**Results for crystals of space group Pnma: mean nearest-neighbour distance, longitudinal speed of sound and shear modulus**

The values below were calculated, not measured. They cover mean nearest-neighbour distance, longitudinal speed of sound and shear modulus for 13 crystals of space group Pnma and were obtained with MACE-MPA-0 in MACE 0.3.16.

```
crystal  mean nearest-neighbour distance (Å)  longitudinal speed of sound (km/s)  shear modulus (GPa)
TlSbS3                                  2.63                               2.323                  8.6
MgHfO3                                  2.07                               6.384                 93.7
MgAgP                                   2.59                               4.456                 18.0
Li2MgP                                  2.54                               6.504                 25.4
SrCaO2                                  2.38                               5.805                 40.2
Ga2SiO5                                 1.72                               6.853                 60.5
ZrTaSi                                  2.67                               5.632                 99.1
HfNbSi                                  2.66                               5.570                 92.4
TlAgTe                                  3.04                               2.256                  8.3
MgCuP                                   2.49                               5.996                 43.8
Co2PdB                                  2.09                               5.708                 67.0
LaLuSe3                                 2.81                               3.652                 25.1
MnCo2B                                  2.08                               6.263                 98.0
```

A tendency showed between longitudinal speed of sound and mean nearest-neighbour distance: as one rose, the other mostly fell. Li2MgP and Co2PdB did not fit the tendency. Li2MgP had the higher longitudinal speed of sound, 6.504 km/s against 5.708 km/s, and still the larger mean nearest-neighbour distance, 2.54 Å against 2.09 Å. ZrTaSi and TlSbS3 were a further exception: ZrTaSi had the higher longitudinal speed of sound (5.632 km/s against 2.323 km/s), yet its mean nearest-neighbour distance was larger than that of TlSbS3 (2.67 Å against 2.63 Å). Although ZrTaSi and Co2PdB were close in longitudinal speed of sound (5.632 km/s, 5.708 km/s), their mean nearest-neighbour distance was not: 2.67 Å for ZrTaSi, 2.09 Å for Co2PdB. The mean nearest-neighbour distance ranged from 1.72 Å for Ga2SiO5 to 3.04 Å for TlAgTe.